**Point defects in crystals that contain cadmium: defect formation energy, outward shift of the neighbours, maximum shift of a host atom and density of states near the Fermi level**

The table lists defect formation energy, outward shift of the neighbours, maximum shift of a host atom and density of states near the Fermi level for 6 point defects in crystals that contain cadmium. All values were calculated with PBE in VASP 6.6.1.

| crystal | crystal structure | defect | defect formation energy (eV) | mean outward shift of neighbours (Å) | max. shift of a host atom (Å) | DOS within 0.4 eV of the Fermi level (states/eV per atom) |
|---|---|---|---|---|---|---|
| Ti4AlCdC2 | P-6m2 | C-on-Al antisite, cell of 32 atoms | 3.356 | −0.035 | 0.14 | 0.59 |
| Mg5Cd | C2/m | Cd vacancy, cell of 35 atoms | 0.831 | −0.022 | 0.05 | 0.40 |
| Mg3Cd | P6_3/mmc | Mg-on-Cd antisite, cell of 24 atoms | 0.486 | 0.011 | 0.02 | 0.34 |
| CdSnTeSe | R3m | Sn-on-Te antisite, cell of 28 atoms | 1.259 | −0.053 | 0.29 | 0.24 |
| Li2CdSiGe2 | R3m | Ge-on-Si antisite, cell of 24 atoms | −0.292 | 0.087 | 0.14 | 0.22 |
| Mg2CdPI2Cl | P4/mmm | Cl vacancy, cell of 27 atoms | 2.489 | 0.349 | 0.35 | 0.07 |

Where the density of states near the Fermi level is higher, the outward shift of the neighbours is mostly smaller. Compare the Cd vacancy in Mg5Cd and the Sn-on-Te antisite in CdSnTeSe. For the Cd vacancy in Mg5Cd, the density of states near the Fermi level is 0.40 states/eV per atom, for the Sn-on-Te antisite in CdSnTeSe it is 0.24 states/eV per atom. So the density of states near the Fermi level of the Cd vacancy in Mg5Cd is higher. But the outward shift of the neighbours of the Cd vacancy in Mg5Cd, −0.022 Å, is larger than that of the Sn-on-Te antisite in CdSnTeSe, −0.053 Å. The Cl vacancy in Mg2CdPI2Cl has the largest outward shift of the neighbours in the table, 0.349 Å. The smallest outward shift of the neighbours belongs to the Sn-on-Te antisite in CdSnTeSe, with −0.053 Å.

The defects carry no charge. Their energies assume atoms are exchanged with the pure elements.